### Electron affinity, minimum direct gap and ionisation energy for a set of films with (001) faces

Listed below are 12 films with (001) faces with their electron affinity, minimum direct gap and ionisation energy. These are calculated values, obtained with HSEsol in VASP 6.6.1. Before these calculations, the structures were relaxed with PBE.

| crystal | crystal structure | film | electron affinity (eV) | minimum direct gap (eV) | ionisation energy (eV) |
|---|---|---|---|---|---|
| SrO(001) | – | 13 Å, Sr at the surface | 1.101 | 3.546 | 4.65 |
| YScN2(001) | – | 9 Å, Y at the surface | 1.853 | 0.995 | 2.85 |
| HfO2(001) | rutile | 4.8 Å | 1.932 | 3.960 | 5.89 |
| SiGe(001) | Pnma | 3.4 Å, H-capped | 3.184 | 2.119 | 5.30 |
| ZrTiO4(001) | P2/c | 7.7 Å | 3.318 | 3.986 | 7.30 |
| MgO(001) | Pm-3n | 9.4 Å | 3.422 | 1.810 | 5.19 |
| TiO2(001) | P4_2/mnm | 5.9 Å | 3.767 | 4.210 | 7.98 |
| Si(001) | diamond | 17.8 Å, H-capped | 3.786 | 1.482 | 5.27 |
| SnTe(001) | rock salt | 9.6 Å | 3.896 | 0.613 | 4.51 |
| SiO2(001) | P4_12_12 | 12.4 Å | 4.013 | 5.404 | 9.39 |
| ScAlN2(001) | – | 9 Å, Al at the surface | 4.537 | 1.507 | 6.04 |
| SnO2(001) | rutile | 6.5 Å | 6.050 | 2.225 | 8.27 |

The minimum direct gap is largest for SiO2(001) and smallest for SnTe(001), at 5.404 eV and 0.613 eV. There is a general tendency for the ionisation energy to be higher where the minimum direct gap is larger. For SrO(001) and ScAlN2(001) the tendency is reversed. The minimum direct gap is 3.546 eV for SrO(001) and 1.507 eV for ScAlN2(001), while the ionisation energy is 4.65 eV and 6.04 eV, so that the ionisation energy of SrO(001) is lower despite its larger minimum direct gap. The tendency does not hold for HfO2(001) and SnO2(001) either. Of these two, HfO2(001) has the larger minimum direct gap (3.960 eV versus 2.225 eV), and yet its ionisation energy of 5.89 eV is lower than that of SnO2(001), which is 8.27 eV. Taking separately the 7 crystals that contain oxygen, I find a mean minimum direct gap of 3.592 eV, compared with 1.343 eV for the other crystals.